**Calculated maximum gap near the Fermi level and maximum shift of a host atom for lithium interstitials in crystals that contain selenium**

In this section we look at 6 lithium interstitials in crystals that contain selenium, whose maximum gap near the Fermi level and maximum shift of a host atom were calculated with GFN1-xTB in tblite and are given in the table below.

| crystal | crystal structure | defect | max. gap near the Fermi level (eV) | max. shift of a host atom (Å) |
|---|---|---|---|---|
| W3MoSe2S6 | P3m1 | Li interstitial, cell of 37 atoms | 0.9 | 0.198 |
| MoSeS | P-6m2 | Li interstitial, cell of 37 atoms | 0.7 | 1.475 |
| WSe2 | P6_3/mmc | Li interstitial, −4.5% biaxial strain in the (0001) plane, cell of 25 atoms | 0.6 | 0.941 |
| W2Se3S | P3m1 | Li interstitial, cell of 25 atoms | 0.5 | 1.093 |
| W2Mo2Se7S | Cm | Li interstitial, cell of 25 atoms | 0.2 | 0.357 |
| MoSe2 | P6_3/mmc | Li interstitial, cell of 25 atoms | 0.6 | 1.060 |

The maximum gap near the Fermi level is largest for the Li interstitial in W3MoSe2S6, where it reaches 0.9 eV, and smallest for the Li interstitial in W2Mo2Se7S, where it comes to 0.2 eV. Setting the maximum gap near the Fermi level beside the maximum shift of a host atom, we see no recognizable trend in the values of this table.